**Crystals of space group Pmm2: formation energy and volume per atom**

What follows is a table of formation energy and volume per atom for 17 crystals of space group Pmm2, computed with PBE+D3(BJ) in the unnamed code. Only the mean atomic mass is not a calculated value here. It is taken from the formula of each crystal.

```json
[
  {"crystal": "AlB3As2P2", "formation energy (eV/atom)": 0.418, "mean atomic mass (u)": 33.9, "volume per atom (Å³)": 17.904},
  {"crystal": "Hf3ReS8", "formation energy (eV/atom)": -1.244, "mean atomic mass (u)": 81.5, "volume per atom (Å³)": 20.106},
  {"crystal": "VW3S8", "formation energy (eV/atom)": -0.968, "mean atomic mass (u)": 71.6, "volume per atom (Å³)": 17.119},
  {"crystal": "TaMo3S8", "formation energy (eV/atom)": -1.050, "mean atomic mass (u)": 60.4, "volume per atom (Å³)": 17.582},
  {"crystal": "AlB3SbN3", "formation energy (eV/atom)": 0.040, "mean atomic mass (u)": 27.9, "volume per atom (Å³)": 12.377},
  {"crystal": "Nb2WMoS8", "formation energy (eV/atom)": -1.073, "mean atomic mass (u)": 60.2, "volume per atom (Å³)": 18.054},
  {"crystal": "TiReMo2S8", "formation energy (eV/atom)": -0.929, "mean atomic mass (u)": 56.9, "volume per atom (Å³)": 17.109},
  {"crystal": "VMo3S8", "formation energy (eV/atom)": -1.008, "mean atomic mass (u)": 49.6, "volume per atom (Å³)": 16.984},
  {"crystal": "AlB3PN3", "formation energy (eV/atom)": -0.523, "mean atomic mass (u)": 16.6, "volume per atom (Å³)": 11.146},
  {"crystal": "TiReW2S8", "formation energy (eV/atom)": -0.901, "mean atomic mass (u)": 71.5, "volume per atom (Å³)": 17.223},
  {"crystal": "Al2B2SbN3", "formation energy (eV/atom)": -0.127, "mean atomic mass (u)": 29.9, "volume per atom (Å³)": 13.635},
  {"crystal": "SrPbAsI", "formation energy (eV/atom)": -0.697, "mean atomic mass (u)": 124.2, "volume per atom (Å³)": 45.248},
  {"crystal": "ReMo3S8", "formation energy (eV/atom)": -0.867, "mean atomic mass (u)": 60.9, "volume per atom (Å³)": 17.190},
  {"crystal": "ZnPbTeSe", "formation energy (eV/atom)": -0.287, "mean atomic mass (u)": 119.8, "volume per atom (Å³)": 29.151},
  {"crystal": "CdSn3O4", "formation energy (eV/atom)": -1.190, "mean atomic mass (u)": 66.6, "volume per atom (Å³)": 17.167},
  {"crystal": "Nb3VS8", "formation energy (eV/atom)": -1.117, "mean atomic mass (u)": 48.8, "volume per atom (Å³)": 18.256},
  {"crystal": "AlB3AsN3", "formation energy (eV/atom)": -0.334, "mean atomic mass (u)": 22.0, "volume per atom (Å³)": 11.670}
]
```

SrPbAsI has the largest volume per atom in the table, at 45.248 Å³. The smallest volume per atom belongs to AlB3PN3, at 11.146 Å³. The mean atomic mass and the volume per atom mostly move together in this table, with a higher mean atomic mass usually meaning a larger volume per atom.

An example that does not fit is VW3S8, whose mean atomic mass of 71.6 u is higher than the 48.8 u of Nb3VS8, while its volume per atom, at 17.119 Å³, is smaller than the 18.256 Å³ of Nb3VS8. Among the 4 crystals that contain nitrogen, the volume per atom averages 12.207 Å³, while the other crystals average 20.699 Å³.